**Crystals that contain nitrogen: densities of states near the Fermi level**

Calculations with VASP 6.6.1 at the rSCAN level have now been completed for 13 crystals that contain nitrogen, and the table gives their densities of states near the Fermi level. All structures come from an earlier relaxation with PBEsol. As for the mean atomic mass, it is given by the formula rather than computed.

\begin{tabular}{lrrr}
\hline
crystal & structure & mean atomic mass (u) & DOS within 0.2 eV of the Fermi level (states/eV per atom) \\
\hline
Nb2WCN2 & C2 & 68.3 & 0.10 \\
HfV3N4 & P4/mmm & 48.4 & 0.79 \\
Zr2HfTiN4 & Pmm2 & 58.1 & 0.35 \\
HfNb2N3 & I4/mmm & 67.7 & 0.34 \\
Zr3Hf2N5 & I4/mmm & 70.1 & 0.31 \\
AlIn2Sb2N & P3m1 & 85.7 & 0.17 \\
Cr2CN & P-6m2 & 32.5 & 0.44 \\
ZrTiWN3 & P3m1 & 60.8 & 0.44 \\
Nb2VCN2 & C2 & 46.1 & 0.51 \\
Zr2HfTi2N5 & R-3m & 52.7 & 0.37 \\
Mg2MoN2F & P-6m2 & 31.9 & 0.32 \\
Ti4CrN5 & Immm & 31.3 & 0.37 \\
GaInAsN & P3m1 & 68.4 & 0.09 \\
\hline
\end{tabular}

With some exceptions, the crystals whose mean atomic mass is higher show a lower density of states near the Fermi level. For ZrTiWN3 and Mg2MoN2F, things go the other way: ZrTiWN3 leads in mean atomic mass with 60.8 u against 31.9 u, but its density of states near the Fermi level is higher, at 0.44 states/eV per atom compared with 0.32 states/eV per atom. Another exception concerns HfV3N4 and Ti4CrN5. With 48.4 u against 31.3 u, HfV3N4 has the higher mean atomic mass of the two, but its density of states near the Fermi level (0.79 states/eV per atom) is higher than that of Ti4CrN5 (0.37 states/eV per atom). Among these crystals, HfV3N4 has the highest density of states near the Fermi level (0.79 states/eV per atom) and GaInAsN the lowest (0.09 states/eV per atom).